## Crystals that contain selenium compared by elastic constant C12, elastic constant C44 and band gap

We calculated the elastic constant C12, elastic constant C44 and band gap of 6 crystals that contain selenium with PBEsol. The calculations used VASP. The table gives the results. With PBEsol, calculated band gaps usually fall below measured values.

```
crystal           C12 (GPa)  C44 (GPa)  band gap (eV)
Cs4SeS4 (P-43m)           8        5.6            1.5
ZnIn2Se4 (I-4)           29       25.3            0.9
RuSe2 (Pa-3)             68       83.7            0.2
MgPbSeS (P4/mmm)         58       22.6            0.0
VSe (WC type)            81      119.8            0.0
Sn2SeS (R-3m)            30       51.8            0.0
```

The band gap largely runs against the elastic constant C12. Crystals with a higher elastic constant C12 mostly show a smaller band gap. An exception is RuSe2. Its elastic constant C12 of 68 GPa is higher than the 30 GPa of Sn2SeS. Its band gap of 0.2 eV is larger than the 0.0 eV of Sn2SeS.